Band gap, elastic constant C33 and elastic constant C44 for crystals of three elements

I calculated the band gap, elastic constant C33 and elastic constant C44 for 9 crystals of three elements with optB88-vdW, using CP2K, and list the results below.

| crystal | structure | band gap (eV) | C33 (GPa) | C44 (GPa) |
|---|---|---|---|---|
| Pt2NCl | P-4m2 | 0.0 | 232 | 29 |
| LaTlTe2 | R-3m | 0.9 | 45 | 24 |
| KCuF2 | P4/mmm | 0.0 | 100 | 14 |
| PtSnS4 | P-3m1 | 0.5 | 32 | 14 |
| InCuTe2 | I-42d | 0.0 | 57 | 23 |
| KLaTe2 | R-3m | 1.4 | 38 | 19 |
| HfSnSe4 | P-3m1 | 0.4 | 33 | 8 |
| Al3As2P | I-4m2 | 1.7 | 113 | 57 |
| La2WS6 | R-3 | 0.0 | 93 | 32 |

As a rule, a higher elastic constant C33 goes with a higher elastic constant C44 in this table, with some exceptions. The tendency does not hold for KCuF2 and LaTlTe2. Although KCuF2 has the higher elastic constant C33, 100 GPa compared with 45 GPa, its elastic constant C44 of 14 GPa is lower than the 24 GPa of LaTlTe2. The elastic constant C33 is highest for Pt2NCl and lowest for PtSnS4.